This memo covers 9 crystals of space group C222. Their shear modulus, mean nearest-neighbour distance and bulk modulus come from SevenNet-0 calculations run in SevenNet and are given in the table that follows.

```
crystal,shear modulus (GPa),mean nearest-neighbour distance (Å),bulk modulus (GPa)
K4AuPd3Pb4,10.69,3.0303,28.7
AlIn3Tl2Sb6,10.48,2.8214,37.3
CoAuSn8,9.40,2.7189,51.7
AuPtSn8,8.61,2.8420,53.7
Zr2GeO6,15.80,1.8554,76.8
Al6P5N,35.95,2.1950,99.6
Al8NiCuIr2,12.12,2.5375,102.8
Ti3TaO8,39.80,1.9707,157.0
WMo2Si6,38.68,2.5505,198.4
```

In most rows, a larger mean nearest-neighbour distance is paired with a lower shear modulus. Treat this as a tendency, not a rule. A counterexample: K4AuPd3Pb4 (mean nearest-neighbour distance 3.0303 Å, shear modulus 10.69 GPa) and CoAuSn8 (mean nearest-neighbour distance 2.7189 Å, shear modulus 9.40 GPa). The mean nearest-neighbour distance of K4AuPd3Pb4 is larger, yet its shear modulus is higher. A second exception is WMo2Si6, which has a larger mean nearest-neighbour distance than Zr2GeO6 (2.5505 Å against 1.8554 Å), yet its shear modulus is higher than that of Zr2GeO6 (38.68 GPa against 15.80 GPa). The mean nearest-neighbour distance spans a range from 1.8554 Å for Zr2GeO6 up to 3.0303 Å for K4AuPd3Pb4.